Elastic constant C11, elastic constant C12, volume per atom and elastic constant C13 for a set of crystals that contain aluminium

The table lists 9 crystals that contain aluminium with their elastic constant C11, elastic constant C12, volume per atom and elastic constant C13. All values were calculated with MACE-MPA-0 in MACE.

```
crystal	C11 (GPa)	C12 (GPa)	volume per atom (Å³)	C13 (GPa)
AlInBi2 (R3m)	49	26.2	36.2	25
AlInBi2 (R-3m)	59	28.4	29.0	40
AlGa7P6N2 (R3m)	149	59.0	18.3	52
Al6CoPt (P-6m2)	153	174.9	14.9	60
Al3CoCu (P3m1)	231	82.5	14.1	75
Ti2AlCu (I4/mmm)	133	85.2	15.4	96
CaTiAl2O6 (P4/mmm)	348	114.0	9.8	99
Ti2Al5Ru (P4/mmm)	174	130.0	15.4	101
Nb4VAlN6 (P3m1)	395	200.6	10.2	237
```

In most cases, a crystal with a higher elastic constant C11 has a smaller volume per atom. This is a tendency, not a law. Ti2AlCu and AlGa7P6N2 are a counterexample. With 149 GPa against 133 GPa, AlGa7P6N2 has the higher elastic constant C11. But its volume per atom is larger: 18.3 Å³, against 15.4 Å³ for Ti2AlCu. Of all crystals here, AlInBi2 (R3m) has the largest volume per atom. Its value is 36.2 Å³. The smallest volume per atom belongs to CaTiAl2O6, with 9.8 Å³.